The following table gives the surface energy, band gap and mean nearest-neighbour distance for 10 films that contain mercury. The values are results of PBEsol calculations run in the unnamed plane-wave code.

| crystal | crystal structure | film | surface energy (J/m²) | band gap (eV) | mean nearest-neighbour distance (Å) |
|---|---|---|---|---|---|
| Mg2CdHgTe4(11-20) | P3m1 | 9.2 Å | 0.25 | 1.66 | 2.749 |
| AlAgHg2S4(100) | I-42m | 8.6 Å | 0.40 | 1.53 | 2.314 |
| Zn2CdHg2Te5(010) | Imm2 | 4.5 Å | 0.20 | 1.50 | 2.650 |
| ZnHgSe2(100) | Pna2_1 | 3.6 Å | 0.23 | 1.44 | 2.428 |
| Zn4HgTe2Se3(11-20) | R3m | 8.3 Å | 0.22 | 1.39 | 2.478 |
| Ga2HgSe2(010) | C2/m | 3.7 Å | 0.40 | 1.27 | 2.541 |
| GaHgSbTe(11-20) | R3m | 4.4 Å | 0.27 | 1.17 | 2.635 |
| Cd4HgTe4Se(010) | Imm2 | 11.4 Å | 0.29 | 0.81 | 2.718 |
| ZnCdHg4Se6(010) | Cm | 19.2 Å | 0.21 | 0.26 | 2.549 |
| ThHg2(11-20) | P6_3/mmc | 7.2 Å | 1.20 | 0.00 | 3.028 |

For the crystals considered here, the surface energy and the band gap vary largely independently of each other. The surface energy ranges from 0.20 J/m² for Zn2CdHg2Te5(010) to 1.20 J/m² for ThHg2(11-20).